# Calculated mean nearest-neighbour distance and surface energy of films with (100) faces that contain arsenic

Listed below are mean nearest-neighbour distance and surface energy of 10 films with (100) faces that contain arsenic. Every value was calculated with PBEsol using VASP.

```json
[
  {"crystal": "CaFe2AsP(100)", "crystal structure": "I4mm", "film": "7.7 Å", "mean nearest-neighbour distance (Å)": 2.34, "surface energy (J/m²)": 1.9},
  {"crystal": "NiRhAs(100)", "crystal structure": "P4/nmm", "film": "5.3 Å", "mean nearest-neighbour distance (Å)": 2.35, "surface energy (J/m²)": 1.8},
  {"crystal": "Al5AsP4(100)", "crystal structure": "I-4", "film": "13.1 Å", "mean nearest-neighbour distance (Å)": 2.35, "surface energy (J/m²)": 1.5},
  {"crystal": "CsZr2As2(100)", "crystal structure": "I4/mmm", "film": "9.1 Å", "mean nearest-neighbour distance (Å)": 2.86, "surface energy (J/m²)": 1.0},
  {"crystal": "BaNi2AsP(100)", "crystal structure": "I4mm", "film": "5.9 Å", "mean nearest-neighbour distance (Å)": 2.42, "surface energy (J/m²)": 1.0},
  {"crystal": "Al3SbAs2(100)", "crystal structure": "Imm2", "film": "6.2 Å", "mean nearest-neighbour distance (Å)": 2.49, "surface energy (J/m²)": 0.8},
  {"crystal": "AlGa2SbAs2(100)", "crystal structure": "I-4m2", "film": "6.2 Å", "mean nearest-neighbour distance (Å)": 2.49, "surface energy (J/m²)": 0.7},
  {"crystal": "Ga2In3SbAs4(100)", "crystal structure": "Imm2", "film": "6.4 Å", "mean nearest-neighbour distance (Å)": 2.56, "surface energy (J/m²)": 0.6},
  {"crystal": "Ba2PbAs2(100)", "crystal structure": "Cmc2_1", "film": "8.9 Å", "mean nearest-neighbour distance (Å)": 2.94, "surface energy (J/m²)": 0.6},
  {"crystal": "Ga3SbAs2(100)", "crystal structure": "Imm2", "film": "4.1 Å", "mean nearest-neighbour distance (Å)": 2.44, "surface energy (J/m²)": 0.5}
]
```

In most cases, the surface energy is lower where the mean nearest-neighbour distance is larger. CsZr2As2(100) runs against this: its mean nearest-neighbour distance is larger than that of Ga3SbAs2(100) (2.86 Å against 2.44 Å), yet its surface energy, 1.0 J/m², is higher than the 0.5 J/m² of Ga3SbAs2(100). With 1.9 J/m², CaFe2AsP(100) has the highest surface energy in the table, while Ga3SbAs2(100) has the lowest, 0.5 J/m². The 4 crystals that contain antimony have a mean surface energy of 0.7 J/m², the others one of 1.3 J/m².